# Crystals that contain nickel: volume per atom and density

We calculate the volume per atom and density of 10 crystals that contain nickel with MACE-MPA-0, running MACE, and collect the results in this table. Unlike the other columns, the mean atomic mass follows from the formula rather than from the calculations.

| crystal | structure | mean atomic mass (u) | volume per atom (Å³) | density (g/cm³) |
|---|---|---|---|---|
| Ni3Ru3P4 | Pmm2 | 60.3 | 12.82 | 7.814 |
| CdNi3P | Pm-3m | 63.9 | 14.74 | 7.199 |
| MnFeCo2Ni4 | P-4m2 | 57.9 | 11.34 | 8.483 |
| AlNi6Sb | Pmm2 | 62.6 | 12.09 | 8.599 |
| La2CoNiSe6 | R-3 | 86.9 | 21.59 | 6.685 |
| Ni6SiGe | P4/mmm | 56.6 | 11.10 | 8.471 |
| Ni3Si | Cu3Au type | 51.0 | 10.77 | 7.869 |
| Ba3Ta2NiO9 | P-3m1 | 65.1 | 14.08 | 7.676 |
| V6NiSi | P-4m2 | 49.1 | 12.60 | 6.463 |
| Co2Ni | CdI2 type | 58.9 | 10.94 | 8.931 |

La2CoNiSe6 has the largest volume per atom in the table, at 21.59 Å³, and Ni3Si has the smallest, at 10.77 Å³. The mean atomic mass and the volume per atom tend to rise together: a higher mean atomic mass usually comes with a larger volume per atom. Compare Co2Ni with V6NiSi: Co2Ni has a higher mean atomic mass (58.9 u against 49.1 u), and still its volume per atom is smaller (10.94 Å³ against 12.60 Å³).